Calculated distance to the site's neighbours and substitution energy of point defects in crystals that contain silicon

I calculated the distance to the site's neighbours and substitution energy of 8 point defects in crystals that contain silicon with SevenNet-0, using SevenNet 0.13.0, and the values are collected below.

| crystal | crystal structure | defect | mean distance to neighbours (Å) | substitution energy (eV) |
|---|---|---|---|---|
| Si2Ge3Sn | P3m1 | Al-doped, cell of 24 atoms | 2.47 | -0.43 |
| Si6GeSn | P-42m | Ga-doped, cell of 32 atoms | 2.43 | -0.28 |
| Ti2NbSi2 | P4/mbm | Zr-doped, cell of 30 atoms | 2.72 | 0.19 |
| TiSiC2 | P3m1 | Zr-doped, cell of 32 atoms | 2.17 | 0.69 |
| Si3C2 | R-3m | B-doped, cell of 40 atoms | 2.01 | 0.77 |
| Si2Ge | Cm | B-doped, cell of 24 atoms | 2.15 | 0.84 |
| SnSiO4 | Cmmm | F-doped, cell of 24 atoms | 1.88 | 0.85 |
| Si2GeN4 | P2_1/m | C-doped, cell of 28 atoms | 1.78 | 3.25 |

The distance to the site's neighbours and the substitution energy tend to run against each other: a larger distance to the site's neighbours mostly comes with a lower substitution energy. Zr-doped Ti2NbSi2 and Al-doped Si2Ge3Sn go against this. Zr-doped Ti2NbSi2 has the larger distance to the site's neighbours of the two (2.72 Å against 2.47 Å), but its substitution energy of 0.19 eV is higher than the -0.43 eV of Al-doped Si2Ge3Sn. Of all entries, Zr-doped Ti2NbSi2 shows the largest distance to the site's neighbours, at 2.72 Å, while the smallest distance to the site's neighbours belongs to C-doped Si2GeN4, at 1.78 Å. Each defect is neutral, and its energy assumes that atoms are exchanged with the pure elements.